**Density of states near the Fermi level, work function and maximum atomic spin moment across a set of films with (10-10) faces**

In this section we turn to 11 films with (10-10) faces, whose density of states near the Fermi level, work function and maximum atomic spin moment were calculated with PBE using the unnamed code and are set out in the table below.

| crystal | crystal structure | film | DOS within 0.2 eV of the Fermi level (states/eV per atom) | work function (eV) | max. spin moment of an atom (μB) |
|---|---|---|---|---|---|
| Mn3Ga2InNi6(10-10) | P-3m1 | 3.6 Å | 0.565 | 4.14 | 3.695 |
| FePd(10-10) | R-3m | 3.9 Å | 0.885 | 4.55 | 3.217 |
| FePt(10-10) | R-3m | 6.3 Å | 0.975 | 4.95 | 3.148 |
| CrSb(10-10) | NiAs type | 3.5 Å | 0.977 | 4.75 | 3.093 |
| Ni(10-10) | hcp | 17.2 Å | 1.986 | 4.92 | 0.761 |
| NiAu(10-10) | R-3m | 6.5 Å | 1.500 | 5.17 | 0.714 |
| Zr2VN3(10-10) | – | 8 Å, V at the surface | 0.602 | 3.42 | 0.662 |
| Ti3Ag2PdGe3(10-10) | – | 12 Å, Pd at the surface | 0.770 | 3.76 | 0.622 |
| TiAgGe(10-10) | – | 12 Å, Ag at the surface | 0.807 | 3.85 | 0.612 |
| Ti3TeS2(10-10) | – | 8 Å, Te at the surface | 0.993 | 3.99 | 0.508 |
| Ti3TlAg2Ge3(10-10) | – | 12 Å, Tl at the surface | 0.890 | 3.54 | 0.082 |

The density of states near the Fermi level and the work function tend to go together: where the density of states near the Fermi level is higher, the work function is mostly larger as well. The tendency does not hold everywhere. Compared with Mn3Ga2InNi6(10-10), Ti3TlAg2Ge3(10-10) has the higher density of states near the Fermi level (0.890 states/eV per atom against 0.565 states/eV per atom) but a work function that is smaller, 3.54 eV against 4.14 eV. Among these crystals the work function is largest for NiAu(10-10), at 5.17 eV, and smallest for Zr2VN3(10-10), at 3.42 eV.